## Calculated densities of states near the Fermi level of crystals that contain sulfur

The table lists the calculated densities of states near the Fermi level of 8 crystals that contain sulfur, obtained with LDA in SIESTA. The calculations use structures previously relaxed with PBE+D3(BJ). Mean atomic masses are taken from the formulas, not from the calculations.

```
crystal          mean atomic mass (u)  DOS within 0.2 eV of the Fermi level (states/eV per atom)
TaVSe2S2 (P3m1)                 75.66                                                      0.692
ZrTaS4 (P2/m)                   66.74                                                      0.344
NbW2S6 (Cm)                     72.55                                                      0.342
LiTi3S6 (P-3m1)                 34.29                                                      0.359
ZrVS4 (P-6m2)                   45.07                                                      0.478
Ta2PdS6 (C2/m)                  73.41                                                      0.155
NbWS4 (Cm)                      67.50                                                      0.459
NbPtS4 (P2/m)                   69.37                                                      0.589
```

Across the table, the density of states near the Fermi level gives no clear indication of the mean atomic mass.